# Crystals of space group P2_1/m, formation energy, minimum direct gap and volume per atom

This table lists the formation energy, minimum direct gap and volume per atom of 14 crystals of space group P2_1/m, which I calculated with PBE in Quantum ESPRESSO.

| crystal | formation energy (eV/atom) | minimum direct gap (eV) | volume per atom (Å³) |
|---|---|---|---|
| Mg3ZnO4 | −2.33 | 3.256 | 9.729 |
| ZrTiO4 | −3.18 | 2.824 | 11.182 |
| Si2GeN4 | −0.73 | 3.634 | 11.298 |
| ZrHfO4 | −3.41 | 4.352 | 11.398 |
| HfSnO4 | −2.44 | 2.695 | 11.976 |
| Ge2SiN4 | −0.38 | 2.722 | 11.992 |
| Y2O3 | −3.50 | 2.882 | 13.929 |
| LaLuO3 | −3.47 | 4.264 | 14.526 |
| LaAsO3 | −2.40 | 2.669 | 14.594 |
| PbSO3 | −1.28 | 3.185 | 15.463 |
| ZrTiS4 | −1.34 | 0.625 | 19.222 |
| ZrTiSe4 | −1.12 | 0.334 | 22.361 |
| LaLuS3 | −2.04 | 1.905 | 24.688 |
| LaLuSe3 | −1.89 | 1.448 | 29.852 |

In this table LaLuSe3 reaches the largest volume per atom, 29.852 Å³, while Mg3ZnO4 has the smallest volume per atom, 9.729 Å³. The volume per atom and the minimum direct gap tend to run against each other: where the volume per atom is larger, the minimum direct gap is mostly smaller. LaLuO3 has a larger volume per atom than ZrTiO4 (14.526 Å³ against 11.182 Å³), yet its minimum direct gap is larger (4.264 eV against 2.824 eV). The tendency likewise fails for PbSO3 against HfSnO4. The volume per atom is larger for PbSO3 (15.463 Å³) than for HfSnO4 (11.976 Å³), while the minimum direct gap is larger for PbSO3 (3.185 eV) than for HfSnO4 (2.695 eV). Replacing one element by the next one down its group raises the volume per atom each time: ZrTiO4 11.182 Å³, ZrTiS4 19.222 Å³, ZrTiSe4 22.361 Å³. The 3 crystals that contain lutetium have a mean volume per atom of 23.022 Å³, the others one of 13.922 Å³.